# Crystals that contain cadmium, density and maximum zone-centre phonon frequency without LO shift

This table holds the calculated density and maximum zone-centre phonon frequency without LO shift of 10 crystals that contain cadmium. The calculations were done in SevenNet 0.13.0 at the SevenNet-0 level.

| crystal | structure | density (g/cm³) | max. phonon at Γ, no LO shift (cm⁻¹) |
|---|---|---|---|
| Mg3CdGe4O8 | Pm | 4.118 | 665 |
| AlInCd2O5 | P6_3/mmc | 5.853 | 646 |
| Mg4CdO5 | Immm | 4.566 | 583 |
| Cd3Br4F2 | I4/mmm | 4.081 | 423 |
| MnCdSe2 | I-42d | 4.854 | 210 |
| CdPb3Te2S2 | Cmm2 | 7.163 | 203 |
| CdSn2Pb3Se6 | Cmmm | 7.073 | 136 |
| YCdPd | P-62m | 7.699 | 134 |
| SrCd2Sb2 | P-3m1 | 5.854 | 122 |
| CdPbSe2 | P4/mmm | 7.342 | 103 |

The density is highest for YCdPd (7.699 g/cm³) and lowest for Cd3Br4F2 (4.081 g/cm³). The maximum zone-centre phonon frequency without LO shift and the density tend to move in opposite directions: where the maximum zone-centre phonon frequency without LO shift is higher, the density is usually lower. This does not hold for AlInCd2O5 and Cd3Br4F2. The maximum zone-centre phonon frequency without LO shift of AlInCd2O5 is higher (646 cm⁻¹ against 423 cm⁻¹), but its density of 5.853 g/cm³ is higher than the 4.081 g/cm³ of Cd3Br4F2. A further case that runs against the tendency: CdPb3Te2S2 has a higher maximum zone-centre phonon frequency without LO shift than SrCd2Sb2 (203 cm⁻¹ and 122 cm⁻¹), and still its density is higher, at 7.163 g/cm³ compared with 5.854 g/cm³ for SrCd2Sb2. If you take only the 3 crystals that contain lead, the mean density is 7.193 g/cm³, compared with 5.289 g/cm³ for the rest.